# Data memo: elastic constant C12 and minimum optical phonon frequency of crystals that contain oxygen

This table collects elastic constant C12 and minimum optical phonon frequency for 14 crystals that contain oxygen, all obtained from MACE-MPA-0 calculations in MACE 0.3.16.

| crystal | C12 (GPa) | min. optical phonon at Γ (cm⁻¹) |
|---|---|---|
| Ti2GaCuO6 (R3) | 163.6 | 76.55 |
| MgCdO2 (R3m) | 64.3 | 89.95 |
| Hf2CO (R-3m) | 145.1 | 95.31 |
| BaSrGe2O6 (P4/mmm) | 113.0 | 117.52 |
| Sc2PtSnO6 (P-6m2) | 248.8 | −197.87 |
| CeAsO (P4/nmm) | 42.9 | 75.79 |
| TiTa2RuPb4O12 (I4/mmm) | 147.6 | −101.76 |
| Ga4CdSnO8 (F-43m) | 111.5 | 108.91 |
| MgCdCuO3 (P3m1) | 91.8 | 28.22 |
| Li16Ta2P8O (R-3) | 24.9 | 72.46 |
| LaCu2BiSe2O2 (P4mm) | 45.1 | 27.40 |
| SnO2 (fluorite) | 68.1 | 319.91 |
| MgCdGe2O6 (R3) | 135.0 | 129.41 |
| Li2NbCuO4 (P-6m2) | 194.1 | 49.05 |

The data give no clear link between the elastic constant C12 and the minimum optical phonon frequency. The extremes of elastic constant C12 are 248.8 GPa for Sc2PtSnO6 and 24.9 GPa for Li16Ta2P8O. Convention for the table: an imaginary phonon frequency is reported as a negative number. Its presence means the structure, in this form, is not stable. The calculations do not address whether these crystals can all be made. Some have not been made.